# Calculated band gap and electron affinity of single layers

We calculate band gap and electron affinity for 11 single layers with PBEsol+U, using VASP, and list them below.

| crystal | band gap (eV) | electron affinity (eV) |
|---|---|---|
| WMoS4 | 1.8 | 4.056 |
| WMoS2O2 | 1.2 | 4.370 |
| CrClO | 1.8 | 5.107 |
| NiBr2 | 2.1 | 4.501 |
| CdH2O2 | 2.2 | 2.093 |
| CrGaS2I2 | 0.5 | 5.303 |
| ZnH2O2 | 2.5 | 1.379 |
| WMoO4 | 1.1 | 5.530 |
| NiI2 | 1.3 | 4.428 |
| MgH2O2 | 3.3 | 1.125 |
| CaH2O2 | 3.7 | 1.123 |

As a rule, where the electron affinity is larger, the band gap is smaller. Not every pair follows the rule. The electron affinity of CrClO is larger than that of WMoS2O2, 5.107 eV against 4.370 eV, yet its band gap, 1.8 eV, is larger than that of WMoS2O2, 1.2 eV. Crystals that contain hydrogen (4 in the table) average 1.430 eV in electron affinity, against 4.756 eV for the others. At the top in electron affinity stands WMoO4 with 5.530 eV, at the bottom CaH2O2 with 1.123 eV.